In this round I calculated maximum atomic spin moments for 14 crystals of four elements using VASP with r2SCAN, and I list the values here. All structures were relaxed beforehand with PBE, and I kept them fixed for the calculations reported here. I list the mean atomic mass for reference. It comes from the chemical formula, not from the calculations.

| crystal | max. spin moment of an atom (μB) | mean atomic mass (u) |
|---|---|---|
| Cd2FeAgTe4 (Cm) | 3.5 | 112 |
| FeMoSbP (Pm) | 1.9 | 76 |
| Ba2MnHgO4 (P4/mmm) | 2.8 | 74 |
| Al3CoPtRh (P4mm) | 1.1 | 73 |
| LaCoTeO2 (Pmm2) | 2.3 | 71 |
| FeCo2Ni2Ru (Pm) | 2.9 | 65 |
| Mn2Ni3Pd3N2 (P4mm) | 4.4 | 63 |
| Gd2LuScO6 (P2_1/c) | 6.8 | 63 |
| Sr2RuPbO6 (C2/m) | 1.5 | 58 |
| KTiTeO (Pmm2) | 0.9 | 58 |
| NbVW2O8 (Cmm2) | 1.7 | 53 |
| La2GaFeO6 (R-3) | 4.1 | 50 |
| TaNb2VO8 (P2/m) | 2.1 | 45 |
| Sr2MnFeO6 (Fm-3m) | 3.4 | 38 |

I looked for a trend between maximum atomic spin moment and mean atomic mass but found none that is clear in these data. Of the crystals in the table, Gd2LuScO6 has the largest maximum atomic spin moment (6.8 μB) and KTiTeO the smallest maximum atomic spin moment (0.9 μB).